The following values of densities of states near the Fermi level for 13 crystals that contain ruthenium are calculated, not measured. The calculations used LDA as implemented in SIESTA 5.4.2. The geometries come from an earlier relaxation with PBE. The mean atomic mass column is derived from the formula, not from the calculations.

```
crystal     structure  mean atomic mass (u)  DOS within 0.2 eV of the Fermi level (states/eV per atom)
CoNiRuSi6        Imm2                 43.02                                                       0.39
Al4CuRu          I422                 45.42                                                       0.51
RuWO4            Cmmm                 58.15                                                       0.51
BaRu2PbO6        Imm2                 64.27                                                       0.68
NiPdRu2Si2      P-6m2                 70.57                                                       0.73
NiPd2RuGe2      P-4m2                 86.31                                                       0.79
PtRu2            Immm                132.41                                                       0.85
NiRu3          Cmc2_1                 90.48                                                       1.08
Rh4Ru3           C2/m                102.12                                                       1.11
Al2CuRu3        P-3m1                 70.12                                                       1.13
CoIrRu2        I4/mmm                113.32                                                       1.25
Ni2Ru3          P-3m1                 84.12                                                       1.31
Pt2Ru3          P-3m1                138.67                                                       1.40
```

The density of states near the Fermi level is highest for Pt2Ru3, at 1.40 states/eV per atom, and lowest for CoNiRuSi6, at 0.39 states/eV per atom. As a rule, though not always, a higher mean atomic mass comes with a higher density of states near the Fermi level. PtRu2 does not follow this pattern: its mean atomic mass is higher than that of Ni2Ru3 (132.41 u against 84.12 u), yet its density of states near the Fermi level is lower (0.85 states/eV per atom against 1.31 states/eV per atom).